Calculated values of density, Fermi velocity, lattice parameter a and density of states near the Fermi level for 11 crystals of space group P4_2/mmc are given below. All runs used PBEsol in the unnamed code.

| crystal | density (g/cm³) | mean Fermi velocity (×10⁵ m/s) | a (Å) | DOS within 0.2 eV of the Fermi level (states/eV per atom) |
|---|---|---|---|---|
| SnH | 6.3 | 12.24 | 3.9348 | 0.294 |
| SnSe | 5.6 | 5.75 | 3.7754 | 0.553 |
| PdSe | 7.2 | 2.45 | 3.6530 | 0.353 |
| CuSe | 5.8 | 7.71 | 3.6224 | 0.335 |
| NiSe | 6.3 | 2.02 | 3.4838 | 0.588 |
| CuS | 4.6 | 6.52 | 3.4295 | 0.373 |
| AgO | 7.2 | 3.60 | 3.2300 | 0.440 |
| MoH | 8.7 | 5.07 | 2.9352 | 0.537 |
| CuO | 6.2 | 2.97 | 2.8950 | 0.557 |
| CoO | 6.8 | 1.60 | 2.6726 | 1.106 |
| NiH | 7.3 | 3.48 | 2.5844 | 0.462 |

In most cases, a crystal with a higher density of states near the Fermi level showed a lower Fermi velocity. Against this tendency, the Fermi velocity of SnSe (5.75 ×10⁵ m/s) was higher than that of PdSe (2.45 ×10⁵ m/s), even though SnSe had the higher density of states near the Fermi level (0.553 states/eV per atom against 0.353 states/eV per atom). The Fermi velocity increased steadily down the group: CuO 2.97 ×10⁵ m/s, CuS 6.52 ×10⁵ m/s, CuSe 7.71 ×10⁵ m/s. The Fermi velocity ranged from 1.60 ×10⁵ m/s for CoO up to 12.24 ×10⁵ m/s for SnH. The mean Fermi velocity was 2.72 ×10⁵ m/s among the 3 crystals that contain oxygen and 5.66 ×10⁵ m/s among the rest.